## Distance to the site's neighbours and change in volume per atom of bismuth-doped crystals

Here we look at 17 bismuth-doped crystals. For each one, the distance to the site's neighbours and change in volume per atom were calculated with PBEsol, using GPAW.

| crystal | crystal structure | defect | mean distance to neighbours (Å) | change in volume (%) |
|---|---|---|---|---|
| SiGeO4 | Cmmm | Bi-doped, cell of 24 atoms | 2.1225 | 10.251 |
| SiC | P6_3mc | Bi-doped, cell of 48 atoms | 2.1401 | 2.576 |
| Si3N4 | I-43d | Bi-doped, cell of 28 atoms | 2.1616 | 6.051 |
| SiSn3O8 | R-3 | Bi-doped, cell of 24 atoms | 2.2334 | 3.452 |
| SiGe5Sn3C9 | P31m | Bi-doped, cell of 36 atoms | 2.2380 | 1.142 |
| Ti2TaSi3C6 | P3m1 | Bi-doped, cell of 36 atoms | 2.2746 | 2.247 |
| MgFe2SnO6 | R3 | Bi-doped, cell of 40 atoms | 2.2959 | 3.380 |
| TaNbW2C4 | P3m1 | Bi-doped, cell of 32 atoms | 2.4061 | 3.060 |
| MnCr2S4 | spinel | Bi-doped, cell of 28 atoms | 2.5948 | 4.684 |
| Si7Ge | Amm2 | Bi-doped, cell of 32 atoms | 2.6355 | 1.688 |
| Ba2GeTe2Se2 | P2_1/m | Bi-doped, cell of 28 atoms | 2.6817 | 0.274 |
| Se | P3_221 | Bi-doped, cell of 27 atoms | 2.7461 | 2.477 |
| Si5Ge6Sn | Pmm2 | Bi-doped, cell of 24 atoms | 2.7617 | 2.999 |
| Ag2Te | P2_1/c | Bi-doped, cell of 24 atoms | 2.9535 | 0.012 |
| ZnCuAgSnTe4 | I-4 | Bi-doped, cell of 32 atoms | 2.9656 | 0.734 |
| SnPbTeS | R3m | Bi-doped, cell of 28 atoms | 3.0065 | 0.480 |
| HgTe | zinc blende | Bi-doped, cell of 32 atoms | 3.0220 | 2.183 |

The distance to the site's neighbours ranges from 2.1225 Å for Bi-doped SiGeO4 up to 3.0220 Å for Bi-doped HgTe. The change in volume per atom and the distance to the site's neighbours tend to move in opposite directions in this table, although not without exception. Compared with Bi-doped SiGe5Sn3C9, Bi-doped Si5Ge6Sn has the larger change in volume per atom (2.999 % against 1.142 %), yet its distance to the site's neighbours of 2.7617 Å is larger than the 2.2380 Å of Bi-doped SiGe5Sn3C9.